**Net spin moments per atom of crystals of four elements**

For 9 crystals of four elements, the net spin moments per atom were calculated with PBE in VASP and are given in the table. All calculations use structures relaxed earlier with PBEsol. Unlike the other columns, the mean atomic mass needs no calculation beyond the formula.

```json
[
  {"crystal": "Y2AlGaCo8 (Cmmm)", "net moment per atom (μB)": 0.68, "mean atomic mass (u)": 62.2},
  {"crystal": "InNi2PO6 (R3)", "net moment per atom (μB)": 0.00, "mean atomic mass (u)": 35.9},
  {"crystal": "Hf3Nb2Cr3N8 (Pm)", "net moment per atom (μB)": 0.42, "mean atomic mass (u)": 61.8},
  {"crystal": "TiCrCuTe4 (Ima2)", "net moment per atom (μB)": 0.42, "mean atomic mass (u)": 96.3},
  {"crystal": "MnFeNi9Pt (Amm2)", "net moment per atom (μB)": 0.97, "mean atomic mass (u)": 69.5},
  {"crystal": "BaSrRu2O6 (Imm2)", "net moment per atom (μB)": 0.36, "mean atomic mass (u)": 52.3},
  {"crystal": "Ba3Mn2RuO9 (R3m)", "net moment per atom (μB)": 0.13, "mean atomic mass (u)": 51.1},
  {"crystal": "NbCrSe2O10 (P4)", "net moment per atom (μB)": 0.14, "mean atomic mass (u)": 33.1},
  {"crystal": "Mn3Al2Co3N2 (Pmmm)", "net moment per atom (μB)": 0.14, "mean atomic mass (u)": 42.4}
]
```

Net spin moment per atom ranges from 0.00 μB for InNi2PO6 to 0.97 μB for MnFeNi9Pt. The tendency is clear but not strict: a larger net spin moment per atom usually means a higher mean atomic mass. An exception: Y2AlGaCo8, with net spin moment per atom 0.68 μB, has a mean atomic mass of 62.2 u, while TiCrCuTe4, with net spin moment per atom 0.42 μB, has 96.3 u. So Y2AlGaCo8 has the larger net spin moment per atom, but its mean atomic mass is lower. Averaged over the 4 crystals that contain oxygen, the net spin moment per atom is 0.16 μB. For the remaining crystals it is 0.53 μB.